This screening covers 15 films with (11-20) faces. For each crystal, the electron affinity, ionisation energy and band gap were computed at the HSE06 level using VASP. All calculations start from structures that PBE had already relaxed.

| crystal | crystal structure | film | electron affinity (eV) | ionisation energy (eV) | band gap (eV) |
|---|---|---|---|---|---|
| Ba2ScTaS6(11-20) | R-3 | 7.1 Å | 4.2 | 6.527 | 2.3 |
| AlAs(11-20) | wurtzite | 6.1 Å | 4.2 | 5.911 | 1.7 |
| Cd3SeS2(11-20) | P3m1 | 8.5 Å | 4.0 | 6.516 | 2.5 |
| ScAlN2(11-20) | P3m1 | 8.3 Å | 1.8 | 4.912 | 3.1 |
| CuAgCl2(11-20) | P3m1 | 5.9 Å | 3.6 | 6.783 | 3.1 |
| SnPbTeS(11-20) | R3m | 6.6 Å | 3.9 | 4.706 | 0.8 |
| Si3Sn(11-20) | R3m | 10.2 Å, H-capped | 3.4 | 4.979 | 1.6 |
| Al2PN(11-20) | R3m | 7.0 Å | 3.6 | 5.794 | 2.2 |
| Zn2SeS(11-20) | P3m1 | 7.9 Å | 3.3 | 6.681 | 3.4 |
| Na3BrCl2(11-20) | P-6m2 | 8.0 Å | 2.1 | 7.474 | 5.4 |
| PbSb2O6(11-20) | P-31m | 10.8 Å | 4.6 | 8.138 | 3.5 |
| AlP(11-20) | wurtzite | 3.9 Å | 3.5 | 6.494 | 3.0 |
| TlSbTe2(11-20) | R-3m | 11.2 Å | 4.2 | 4.583 | 0.3 |
| In2BiSb(11-20) | R3m | 7.2 Å | 4.0 | 4.669 | 0.7 |
| Ge(11-20) | P6_3/mmc | 6.1 Å, H-capped | 2.8 | 5.397 | 2.6 |

- The ionisation energy of PbSb2O6(11-20) is the highest in this set, at 8.138 eV. At the other end, TlSbTe2(11-20) has an ionisation energy of 4.583 eV.
- Crystals with a higher ionisation energy tend to have a larger band gap. The trend is not strict.
- Compare Ba2ScTaS6(11-20) with ScAlN2(11-20). The ionisation energy is 6.527 eV for Ba2ScTaS6(11-20) and 4.912 eV for ScAlN2(11-20). The band gap, however, is 2.3 eV for Ba2ScTaS6(11-20) and 3.1 eV for ScAlN2(11-20), so that of Ba2ScTaS6(11-20) is smaller.